# Record of minimum direct gaps for crystals of space group F-43m

Runs in the unnamed code with HSE06 gave the minimum direct gaps of the 9 crystals of space group F-43m listed in the table. Before these runs, the structures had been relaxed using PBE. The column for mean atomic mass came from the chemical formula alone, not from any calculation.

\begin{tabular}{lrr}
\hline
crystal & mean atomic mass (u) & minimum direct gap (eV) \\
\hline
BeSO4 & 17.5 & 7.8 \\
CaSO4 & 22.7 & 6.5 \\
NaSrLaTeO6 & 47.3 & 5.1 \\
KSrLaTeO6 & 48.9 & 4.7 \\
BaSrHfTiO6 & 54.7 & 4.0 \\
BaHfTiSnO6 & 57.8 & 3.8 \\
HgSO4 & 49.4 & 3.6 \\
SrLaAgTeO6 & 55.8 & 1.4 \\
ReTeS & 115.3 & 1.1 \\
\hline
\end{tabular}

The minimum direct gap was largest for BeSO4 (7.8 eV) and smallest for ReTeS (1.1 eV). In most cases, a crystal with a higher mean atomic mass showed a smaller minimum direct gap. One case ran the other way: BaSrHfTiO6, with the higher mean atomic mass (54.7 u against 49.4 u for HgSO4), had a minimum direct gap of 4.0 eV, larger than the 3.6 eV of HgSO4.